**The Debye temperature and lattice parameter c of crystals of space group Pca2_1**

Here we report calculated Debye temperature and lattice parameter c for 7 crystals of space group Pca2_1. All values come from PET-OMat-S calculations run in UPET.

| crystal | elastic Debye temperature (K) | c (Å) |
|---|---|---|
| MnPBr | 356.98 | 5.778 |
| HfS2 | 311.94 | 6.160 |
| HfSe2 | 242.53 | 6.500 |
| MgZnSe2 | 252.98 | 6.748 |
| Al2SbAs | 319.31 | 6.914 |
| ZrO2 | 594.65 | 5.135 |
| HfO2 | 480.61 | 5.085 |

On the whole, the lattice parameter c falls as the Debye temperature rises. One exception is given by Al2SbAs and HfSe2: the Debye temperature is higher for Al2SbAs (319.31 K) than for HfSe2 (242.53 K), while the lattice parameter c is larger for Al2SbAs (6.914 Å) than for HfSe2 (6.500 Å). The lattice parameter c ranges from 5.085 Å for HfO2 to 6.914 Å for Al2SbAs.